**Point defects in crystals that contain cobalt compared by distance to the site's neighbours and density of states near the Fermi level**

For 6 point defects in crystals that contain cobalt, the table gives distance to the site's neighbours and density of states near the Fermi level. The values come from PBEsol calculations that I run in the unnamed plane-wave code.

```
crystal   crystal structure                      defect  mean distance to neighbours (Å)  DOS within 0.4 eV of the Fermi level (states/eV per atom)
Al2GaCo3             P4/mmm  Hg-doped, cell of 24 atoms                             2.56                                                        0.5
TaAlCo2             Heusler   V-doped, cell of 32 atoms                             2.50                                                        0.6
TaNb3Co8                R3m                    12.5% Fe                             2.35                                                        1.5
TaCo3            Cu3Au type   W-doped, cell of 32 atoms                             2.51                                                        1.0
Co3PtSi4                 R3                    6.25% Ni                             2.60                                                        0.4
Co2Cu                  P2/m                    12.5% Pd                             2.53                                                        1.1
```

The distance to the site's neighbours and the density of states near the Fermi level mostly run against each other. A larger distance to the site's neighbours usually comes with a lower density of states near the Fermi level. Compare Co2Cu with 12.5% Pd with V-doped TaAlCo2. The distance to the site's neighbours is 2.53 Å for Co2Cu with 12.5% Pd and 2.50 Å for V-doped TaAlCo2. The density of states near the Fermi level is 1.1 states/eV per atom and 0.6 states/eV per atom. So Co2Cu with 12.5% Pd has the larger distance to the site's neighbours and yet the higher density of states near the Fermi level. Of the crystals in the table, 3 contain tantalum. Their mean distance to the site's neighbours is 2.45 Å, against 2.56 Å for the others. TaNb3Co8 with 12.5% Fe has the smallest distance to the site's neighbours, 2.35 Å, and Co3PtSi4 with 6.25% Ni the largest, 2.60 Å.